The table gives the maximum atomic spin moment and gap between filled and empty levels calculated for 7 point defects in crystals that contain oxygen. The calculations were performed with VASP at the mTASK level. Prior to these calculations, all structures were relaxed at the HSE06 level.

| crystal | crystal structure | defect | max. spin moment of an atom (μB) | gap between filled and empty levels (eV) |
|---|---|---|---|---|
| Ta2O5 | Pmmn | 25% Mn | 3.14 | 0.1 |
| HfSiO4 | I4_1/amd | Ba-doped, cell of 48 atoms | 0.23 | 0.5 |
| MgWO4 | P2/c | 25% Cu | 0.73 | 0.7 |
| BaTiO3 | Amm2 | As-doped, cell of 40 atoms | 0.41 | 0.8 |
| Li3NbO4 | I-43m | P-doped, cell of 32 atoms | 0.36 | 1.0 |
| HfO2 | P4_2/nmc | Rh-doped, cell of 24 atoms | 0.76 | 1.1 |
| BeO | P4_2/mnm | As-doped, cell of 32 atoms | 0.42 | 1.5 |

Of all entries, As-doped BeO shows the largest gap between filled and empty levels (1.5 eV) and Ta2O5 with 25% Mn the smallest (0.1 eV). Within this set, the maximum atomic spin moment and the gap between filled and empty levels appear to be unrelated.